**Table: longitudinal speed of sound, entropy at 298 K and minimum direct gap of crystals that contain chlorine**

Each row of the table is one of 8 crystals that contain chlorine. The columns hold longitudinal speed of sound, entropy at 298 K and minimum direct gap, and these were computed in VASP with PBEsol.

| crystal | structure | longitudinal speed of sound (km/s) | entropy at 298 K (J/(K·mol of atoms)) | minimum direct gap (eV) |
|---|---|---|---|---|
| Ba2NCl | R-3m | 3.8 | 41 | 0.896 |
| Cu4I3Cl | P-43m | 3.5 | 44 | 0.897 |
| Cs2AgSbCl6 | Fm-3m | 3.4 | 49 | 2.260 |
| AgCl | rock salt | 3.4 | 48 | 3.067 |
| BaICl | P4/nmm | 3.1 | 47 | 3.441 |
| Na2BrCl | P4/mmm | 3.9 | 40 | 4.471 |
| CsCl | rock salt | 2.6 | 52 | 4.927 |
| BaCl2 | fluorite | 3.7 | 41 | 5.477 |

The highest longitudinal speed of sound in this set belongs to Na2BrCl, and the lowest longitudinal speed of sound belongs to CsCl. Their values are 3.9 km/s and 2.6 km/s. On the whole, a higher entropy at 298 K goes with a lower longitudinal speed of sound in this table. A few crystals may not follow this. Cs2AgSbCl6 and BaICl go against this tendency. Cs2AgSbCl6 has the higher entropy at 298 K of the two (49 J/(K·mol of atoms) and 47 J/(K·mol of atoms)), but its longitudinal speed of sound of 3.4 km/s is higher than that of BaICl, which is 3.1 km/s.